For this exercise we took 10 crystals of three elements and calculated their elastic constant C12 and elastic constant C13 with PET-OMat-S+D3(BJ), using UPET 0.3.1. The results are in the table. We did not calculate the mean atomic mass. It came straight from the formula of each crystal.

```
crystal	C12 (GPa)	C13 (GPa)	mean atomic mass (u)
Cd2AsI (P3m1)	35.2	9.5	106.66
Sn3Se5S (P31m)	37.4	19.1	87.01
ScInSe3 (P3m1)	29.6	19.5	79.34
Hg4Te3Se (P3m1)	35.1	27.5	158.02
Hg2TeSe (R3m)	34.5	29.6	151.94
GaAlP2 (R3m)	52.3	42.3	39.66
Zn2BeS3 (R3m)	57.7	44.8	39.33
TiSiC2 (R3m)	108.7	96.7	24.99
Ti3Si3N8 (P-6)	158.1	111.1	24.28
VAl3O6 (R3)	170.7	126.8	22.79
```

Next we compared the elastic constant C13 with the mean atomic mass. Crystals with a higher elastic constant C13 mostly had a lower mean atomic mass, though not in every case. Not all crystals followed this. Compared with Cd2AsI, Hg4Te3Se had a higher elastic constant C13, 27.5 GPa against 9.5 GPa, and still a higher mean atomic mass, 158.02 u against 106.66 u. The elastic constant C13 was highest for VAl3O6 at 126.8 GPa and lowest for Cd2AsI at 9.5 GPa. The mean elastic constant C13 was 23.9 GPa for the 4 crystals that contain selenium and 71.9 GPa for all the others.